**Table of distance to the site's neighbours and change in volume per atom for point defects in crystals that contain titanium**

The table below lists the distance to the site's neighbours and change in volume per atom of 8 point defects in crystals that contain titanium. All values were calculated with rev-vdW-DF2 in VASP 6.6.1.

| crystal | crystal structure | defect | mean distance to neighbours (Å) | change in volume (%) |
|---|---|---|---|---|
| TiWTe4 | P-6m2 | 25% Bi | 3.06 | 0.4 |
| TiS3 | P2_1/m | Bi-doped, cell of 32 atoms | 2.52 | 1.9 |
| TiZnAs2S8 | C2 | 12.5% P | 2.24 | 1.4 |
| Hf2TiS6 | P-3m1 | 12.5% In | 2.61 | -0.3 |
| TiS2 | CdI2 type | Bi-doped, +1% biaxial strain in the (0001) plane, cell of 27 atoms | 2.66 | 1.5 |
| TiSe2 | CdI2 type | La-doped, cell of 27 atoms | 2.90 | 5.7 |
| TiCl3 | P6_3/mcm | 16.7% Zr | 2.50 | 2.2 |
| ZrTiSeS3 | P3m1 | Lu-doped, cell of 24 atoms | 2.61 | 0.2 |

In this table, the change in volume per atom and the distance to the site's neighbours show no clear relation to each other.